## Calculated distance to the site's neighbours, gap between filled and empty levels and change in volume per atom of tungsten-doped crystals

For 7 tungsten-doped crystals, the distance to the site's neighbours, gap between filled and empty levels and change in volume per atom were calculated with r2SCAN in the unnamed code. The values are given below.

| crystal | crystal structure | defect | mean distance to neighbours (Å) | gap between filled and empty levels (eV) | change in volume (%) |
|---|---|---|---|---|---|
| Cu2ZnSnS4 | I-4 | W-doped, cell of 32 atoms | 2.3152 | 0.2 | -1.3 |
| Ca2NbBiO6 | Amm2 | W-doped, cell of 40 atoms | 1.8256 | 1.1 | -0.9 |
| InCuSe2 | I-42d | W-doped, cell of 40 atoms | 2.4379 | 0.0 | -0.8 |
| TaNbO5 | Amm2 | W-doped, +2.4% biaxial strain in the (001) plane, cell of 28 atoms | 1.9522 | 0.0 | -0.2 |
| TaTe4 | P4/mcc | W-doped, cell of 40 atoms | 2.8530 | 0.0 | -0.2 |
| TaNbAl2O8 | Pnc2 | W-doped, cell of 48 atoms | 1.9803 | 0.2 | -0.2 |
| BaMoO4 | I4_1/a | W-doped, cell of 24 atoms | 1.7831 | 4.6 | 0.1 |

Distance to the site's neighbours: maximum for W-doped TaTe4 (2.8530 Å), minimum for W-doped BaMoO4 (1.7831 Å). Where the distance to the site's neighbours is larger, the gap between filled and empty levels is mostly smaller. Against the tendency, the gap between filled and empty levels of W-doped Cu2ZnSnS4 is larger than that of W-doped TaNbO5 (0.2 eV against 0.0 eV), although W-doped Cu2ZnSnS4 has the larger distance to the site's neighbours (2.3152 Å against 1.9522 Å). Averaged over the 4 crystals that contain oxygen, the distance to the site's neighbours is 1.8853 Å. Over the remaining crystals it is 2.5354 Å.